The table lists the volume per atom and density of 11 crystals that contain silicon, calculated with HSE06 in the unnamed code.

| crystal | structure | volume per atom (Å³) | density (g/cm³) |
|---|---|---|---|
| SiPb2O4 | I4/mmm | 13.233 | 9.08 |
| ZrTa3Si2 | Fmm2 | 16.674 | 11.46 |
| SiGe | P3m1 | 21.371 | 3.91 |
| BaSi2 | CdI2 type | 25.407 | 4.22 |
| ZrNi6Si4 | P-6m2 | 11.963 | 7.01 |
| SiPbP2 | I-42d | 22.443 | 5.50 |
| SiGe2Sn | P-4m2 | 24.801 | 4.89 |
| LaZnSi | P6_3/mmc | 22.579 | 5.70 |
| HfTi2NiSi4 | Pm | 15.173 | 6.09 |
| Si3As4 | P6_3/m | 24.612 | 3.70 |
| ZnCdSi2As4 | I-4 | 22.828 | 4.85 |

On the whole, the crystals whose volume per atom is larger are those whose density is lower. SiGe2Sn and SiGe go against this tendency. The volume per atom of SiGe2Sn is larger (24.801 Å³ against 21.371 Å³), while its density is higher: 4.89 g/cm³ against 3.91 g/cm³. SiGe2Sn is denser than SiGe even though its atoms take up more room. The reason is the mean atomic mass, which is 73 u for SiGe2Sn and 50 u for SiGe. Since density is this mass divided by the volume per atom, the heavier atoms outweigh the extra volume. ZrTa3Si2 is another exception: it has the larger volume per atom (16.674 Å³ against 11.963 Å³ for ZrNi6Si4), yet its density is higher, at 11.46 g/cm³ compared with 7.01 g/cm³. Despite a larger volume per atom, ZrTa3Si2 has the greater density, since its atoms are heavier on average (115 u against 51 u for ZrNi6Si4). With density defined as mean atomic mass over volume per atom, the mass difference settles the comparison.